The table below lists band gaps for 8 crystals of space group I-42d that contain tellurium, calculated with HSE06 in VASP. Crystal structures were relaxed beforehand with PBE. Mean atomic mass is taken from the formula and is not an output of the calculations.

```
crystal   mean atomic mass (u)  band gap (eV)
LiAlTe2                     72           3.18
LiGaTe2                     83           2.37
LiInTe2                     94           2.14
AlCuTe2                     86           1.95
MnCdTe2                    106           1.51
La2CdTe4                   129           1.15
GaCuTe2                     97           1.06
AgInTe2                    119           0.79
```

Band gap and mean atomic mass tend to move in opposite directions: where band gap is larger, mean atomic mass is usually lower. The tendency does not hold for LiInTe2 and AlCuTe2. With band gap values of 2.14 eV and 1.95 eV, the mean atomic mass of LiInTe2 is higher: 94 u against 86 u. Going down the group gives a falling band gap at every step: LiAlTe2 3.18 eV, LiGaTe2 2.37 eV, LiInTe2 2.14 eV. Averaged over the 3 crystals that contain lithium, band gap is 2.56 eV. Over the other crystals it is 1.29 eV.